### Crystals of space group Pmmn and their volume per atom and net spin moment per atom

We calculate the volume per atom and net spin moment per atom of 8 crystals of space group Pmmn with PBE in VASP, and the following table reports the results. We derive the mean atomic mass from the formula alone, not from the calculations.

| crystal | volume per atom (Å³) | mean atomic mass (u) | net moment per atom (μB) |
|---|---|---|---|
| Rb3Cr2HgGe2 | 37.4 | 88.3 | 1.088 |
| Cs3CoGe4 | 36.4 | 93.5 | 0.112 |
| K3CoGe4 | 29.8 | 58.3 | 0.075 |
| YV8Sb5 | 18.7 | 78.9 | 0.000 |
| V3Cr2Ga6 | 14.4 | 61.4 | 0.049 |
| Ni6Mo2Ge3 | 12.8 | 69.3 | 0.000 |
| Mn2Ni4Mo2P3 | 12.0 | 57.2 | 0.000 |
| Lu2MnCrC4 | 11.3 | 63.1 | 0.000 |

- The 3 crystals that contain chromium have a mean net spin moment per atom of 0.379 μB, the others one of 0.037 μB.
- Crystals with a larger volume per atom mostly have a larger net spin moment per atom as well.
- Compare YV8Sb5 with V3Cr2Ga6. The volume per atom of YV8Sb5 is larger (18.7 Å³ against 14.4 Å³), while its net spin moment per atom is smaller (0.000 μB against 0.049 μB).

PBE usually gives volumes slightly larger than measured, and so densities slightly too low.